## Distance to the site's neighbours and gap between filled and empty levels for a set of vanadium-doped crystals

Using the unnamed code with HSE06, we calculated the distance to the site's neighbours and gap between filled and empty levels of 11 vanadium-doped crystals. Here are the numbers.

| crystal | crystal structure | defect | mean distance to neighbours (Å) | gap between filled and empty levels (eV) |
|---|---|---|---|---|
| BaAu2SnS4 | C222_1 | V-doped, cell of 32 atoms | 2.2393 | 1.47 |
| ZrO2 | P2_1/c | V-doped, cell of 24 atoms | 2.1232 | 3.36 |
| Ca2SnO4 | Pbam | V-doped, cell of 28 atoms | 1.9920 | 3.71 |
| GaN | wurtzite | V-doped, cell of 48 atoms | 1.9778 | 2.28 |
| LiNbO3 | R3c | V-doped, cell of 40 atoms | 1.9292 | 4.55 |
| Nb2O5 | C2/c | V-doped, cell of 28 atoms | 1.9207 | 3.81 |
| CaTa4O11 | P6_322 | V-doped, cell of 32 atoms | 1.9168 | 3.74 |
| LiTaO3 | R3c | V-doped, cell of 70 atoms | 1.9156 | 4.46 |
| PbTiO3 | P4mm | V-doped, cell of 40 atoms | 1.9021 | 3.25 |
| NbBr2O | – | V-doped, sheet, cell of 32 atoms | 1.8478 | 1.98 |
| GeO2 | P3_121 | V-doped, cell of 27 atoms | 1.7717 | 2.87 |

Looking at the gap between filled and empty levels, V-doped LiNbO3 comes out on top with 4.55 eV, and V-doped BaAu2SnS4 comes last with 1.47 eV. In this table there is no clear relation between the gap between filled and empty levels and the distance to the site's neighbours.